Listed below are the densities of 10 crystals of space group P-4m2. The numbers come from calculations with PBE as the method and VASP 6.6.1 as the code. The column of mean atomic mass comes from the formula, not from the calculations.

| crystal | density (g/cm³) | mean atomic mass (u) |
|---|---|---|
| Sc2H3F3 | 2.0 | 19 |
| Mg2O | 2.2 | 22 |
| Mg3CdSe4 | 3.8 | 63 |
| Al5GaAs6 | 3.8 | 55 |
| CaZr2N2 | 4.1 | 50 |
| GaB3As4 | 5.2 | 50 |
| AlBBi2 | 7.0 | 114 |
| TlPO2 | 7.0 | 67 |
| InBBi2 | 7.5 | 136 |
| GaBBi2 | 7.7 | 125 |

- The density spans from 2.0 g/cm³ for Sc2H3F3 to 7.7 g/cm³ for GaBBi2.
- In most pairs of crystals, the one with the higher mean atomic mass also has the higher density.
- Mg3CdSe4 and GaB3As4 go against this tendency: Mg3CdSe4 has the higher mean atomic mass (63 u against 50 u), yet its density is lower, 3.8 g/cm³ against 5.2 g/cm³.
- Although the atoms of Mg3CdSe4 are heavier, it is the less dense of the two because they take up more room: 27.6 Å³ per atom against 16.1 Å³ for GaB3As4.
- For AlBBi2 7.0 g/cm³, GaBBi2 7.7 g/cm³, InBBi2 7.5 g/cm³, with a single element moving down its group, the density follows no monotonic course.